The table below gives the density of states near the Fermi level and work function of 9 films with (100) faces, calculated with WC in SIESTA 5.4.2. These calculations start from structures that had already been relaxed with r2SCAN.

| crystal | crystal structure | film | DOS within 0.2 eV of the Fermi level (states/eV per atom) | work function (eV) |
|---|---|---|---|---|
| CsAgF3(100) | I4/mcm | 9.5 Å | 0.24 | 6.336 |
| SrCu2O3(100) | Cmmm | 9.8 Å | 0.57 | 4.148 |
| VRh8(100) | I4/mmm | 8.0 Å | 1.23 | 4.245 |
| Cu3SbSe4(100) | I-42m | 5.6 Å | 0.48 | 5.152 |
| InPd2(100) | Pnma | 11.3 Å | 0.40 | 4.286 |
| GaNi7P2(100) | I4/mmm | 5.4 Å | 0.60 | 4.422 |
| Al6CuRu2(100) | C2/m | 8.4 Å | 0.36 | 3.688 |
| VO2(100) | Pnma | 9.3 Å | 0.40 | 5.584 |
| Al5Ag(100) | C2/m | 14.0 Å | 0.39 | 3.891 |

Knowing the density of states near the Fermi level of a crystal here says little about its work function.